Results for crystals that contain nickel: mean nearest-neighbour distance and density

We calculated mean nearest-neighbour distance and density for 9 crystals that contain nickel. The runs used SevenNet-l3i5 in SevenNet 0.13.0. Results are in the table. Note on the mass column: it is taken from the formula and was not calculated.

\begin{tabular}{lrrrr}
\hline
crystal & structure & mean nearest-neighbour distance (Å) & mean atomic mass (u) & density (g/cm³) \\
\hline
Ni3Sn & Pmmn & 2.55 & 74 & 9.47 \\
NiPt3As8 & R-3 & 2.44 & 104 & 9.53 \\
Fe3NiSi & P2\_13 & 2.39 & 51 & 7.43 \\
CaNi2Ge2 & I4/mmm & 2.53 & 61 & 5.99 \\
Ni3Ru & Pmmn & 2.51 & 69 & 9.98 \\
BaNiO2 & Cmcm & 2.13 & 57 & 5.92 \\
CoNiPtSi6 & Imm2 & 2.34 & 53 & 6.34 \\
CoNi3Si4 & Pmc2\_1 & 2.29 & 43 & 5.95 \\
NiPt & CsCl type & 2.59 & 127 & 15.77 \\
\hline
\end{tabular}

NiPt has the largest mean nearest-neighbour distance in the table, at 2.59 Å. BaNiO2 has the smallest, at 2.13 Å. The trend is positive. Crystals whose mean atomic mass is higher usually show a larger mean nearest-neighbour distance. An exception: NiPt3As8 has a higher mean atomic mass than CaNi2Ge2 (104 u, 61 u), but a smaller mean nearest-neighbour distance (2.44 Å, 2.53 Å). The same kind of exception occurs for BaNiO2 and Fe3NiSi. BaNiO2 has the higher mean atomic mass, 57 u compared with 51 u. Its mean nearest-neighbour distance, however, is smaller, 2.13 Å compared with 2.39 Å.